### Band gap and effective hole mass of crystals of three elements

This table holds calculated band gap and effective hole mass for 10 crystals of three elements. The method was vdW-DF-cx, and the program SIESTA 5.4.2. Structural relaxation had been carried out earlier with PBE, not with the method of these calculations. The mean atomic mass in the table is not a result of the calculations. It follows directly from the chemical formula.

```
crystal,structure,band gap (eV),hole mass (mₑ),mean atomic mass (u)
Zr3Ge3N8,R-3m,1.1,0.7,43.12
HfGe3O8,Immm,1.1,1.6,43.70
Ge3SnO8,Immm,0.6,1.4,38.72
SnSiO4,C2,2.4,1.9,35.13
AlGa5N6,P31m,2.1,0.4,38.30
ZrSi3O8,P2/m,1.2,1.8,25.29
Ga3InN4,Pc,1.0,0.3,47.50
ZrTi3O8,P2/m,1.9,2.2,30.23
MgSnO3,R3m,0.4,1.5,38.20
ZrGe3O8,P2/m,1.0,1.6,36.43
```

In general, the mean atomic mass is lower where the effective hole mass is larger. One departure from this concerns HfGe3O8 and AlGa5N6. Although the effective hole mass of HfGe3O8 is larger, at 1.6 mₑ against 0.4 mₑ, its mean atomic mass is higher, at 43.70 u against 38.30 u. The largest effective hole mass in the table is that of ZrTi3O8, at 2.2 mₑ, and the smallest is that of Ga3InN4, at 0.3 mₑ.